This table collects the calculated degree of spin polarisation near the Fermi level, Fermi velocity and maximum atomic spin moment of 8 crystals that contain cadmium. All values come from PBEsol calculations carried out in FLEUR.

```
crystal            degree of spin polarisation (%)  mean Fermi velocity (×10⁵ m/s)  max. spin moment of an atom (μB)
GdCd (CsCl type)                               9.2                            2.98                               7.2
MnCd2 (P4/mmm)                                43.8                            5.08                               3.3
PrTl2Cd (Heusler)                             77.5                            1.49                               2.2
ErYGaCd (F-43m)                               84.9                            0.62                               2.4
ErYInCd (F-43m)                               84.9                            0.61                               2.4
PrCdHg2 (Heusler)                             85.1                            1.29                               2.1
ErYCdHg (F-43m)                               86.5                            0.71                               2.4
TbCdAs (P-6m2)                                95.2                            0.32                               5.8
```

Where the degree of spin polarisation near the Fermi level is higher, the Fermi velocity is generally lower. The tendency does not hold for ErYCdHg and ErYInCd. Here the crystal with the higher degree of spin polarisation near the Fermi level, ErYCdHg (86.5 % against 84.9 %), has the higher Fermi velocity (0.71 ×10⁵ m/s against 0.61 ×10⁵ m/s). The degree of spin polarisation near the Fermi level ranges from 9.2 % for GdCd to 95.2 % for TbCdAs.